# Films that contain silicon: work function and density of states near the Fermi level

This data set lists the work function and density of states near the Fermi level of 7 films that contain silicon. All values were calculated with AM05 in SIESTA. The calculations use structures previously relaxed with a different method, PBE.

| crystal | crystal structure | film | work function (eV) | DOS within 0.2 eV of the Fermi level (states/eV per atom) |
|---|---|---|---|---|
| WSi2(101) | I4/mmm | 14.9 Å | 4.921 | 0.371 |
| NbReSi(10-10) | P-62m | 17.9 Å | 4.191 | 0.558 |
| NiPtSiGe(100) | P2_1 | 4.9 Å | 4.650 | 0.359 |
| TiSi(001) | Pnma | 10.0 Å | 3.784 | 0.856 |
| Ni2SiGe(100) | Pmn2_1 | 5.1 Å | 4.278 | 0.533 |
| NiSi(001) | Pnma | 11.2 Å | 4.284 | 0.385 |
| NiPdSiGe(100) | Pmn2_1 | 6.8 Å | 4.367 | 0.372 |

Of the crystals listed, TiSi(001) has the smallest work function (3.784 eV) and WSi2(101) the largest (4.921 eV). There is a broad tendency for a larger work function to go with a lower density of states near the Fermi level. WSi2(101) and NiPtSiGe(100) go against this tendency. The work function of WSi2(101) is larger (4.921 eV compared with 4.650 eV), but its density of states near the Fermi level, at 0.371 states/eV per atom, is higher than the 0.359 states/eV per atom of NiPtSiGe(100).